# Crystals of space group I-4m2 that contain nitrogen: calculated lattice parameter a, elastic constant C13 and minimum optical phonon frequency

We calculated the lattice parameter a, elastic constant C13 and minimum optical phonon frequency of 11 crystals of space group I-4m2 that contain nitrogen with PBEsol in the unnamed plane-wave code. The table gives the values.

| crystal | a (Å) | C13 (GPa) | min. optical phonon at Γ (cm⁻¹) |
|---|---|---|---|
| Ga2InN3 | 3.2830 | 135.90 | 121.4 |
| Ga3In2N5 | 3.3042 | 133.63 | 85.3 |
| ZrTiNb2N4 | 4.3916 | 125.71 | 139.7 |
| HfTi2TaN4 | 4.3359 | 122.08 | 146.4 |
| ZrHfNb2N4 | 4.4564 | 121.09 | 114.6 |
| Hf2TiNbN4 | 4.4128 | 116.34 | 141.2 |
| Ti4CN2 | 4.2067 | 116.22 | 233.4 |
| Hf4CN2 | 4.5215 | 115.99 | 129.3 |
| ZrHf2TiN4 | 4.4603 | 114.13 | 127.3 |
| ZrHf2TaN4 | 4.4796 | 112.81 | 110.6 |
| ZrHf2NbN4 | 4.4857 | 112.37 | 128.7 |

The highest elastic constant C13 in the table was found for Ga2InN3 (135.90 GPa), the lowest elastic constant C13 for ZrHf2NbN4 (112.37 GPa). Across the table, the elastic constant C13 was generally lower for crystals whose lattice parameter a was larger. Against this tendency, ZrTiNb2N4 had a larger lattice parameter a than Ti4CN2 (4.3916 Å against 4.2067 Å) but an elastic constant C13 that was higher (125.71 GPa against 116.22 GPa). Likewise, ZrHf2TaN4 had an elastic constant C13 of 112.81 GPa while Hf4CN2 had one of 115.99 GPa, which was higher, even though Hf4CN2 had the larger lattice parameter a (4.5215 Å against 4.4796 Å). A mean elastic constant C13 of 116.40 GPa was found for the 7 crystals that contain hafnium, and one of 127.86 GPa for all others. Whether all of these crystals can be made was not settled by these calculations. Some of them exist only on paper.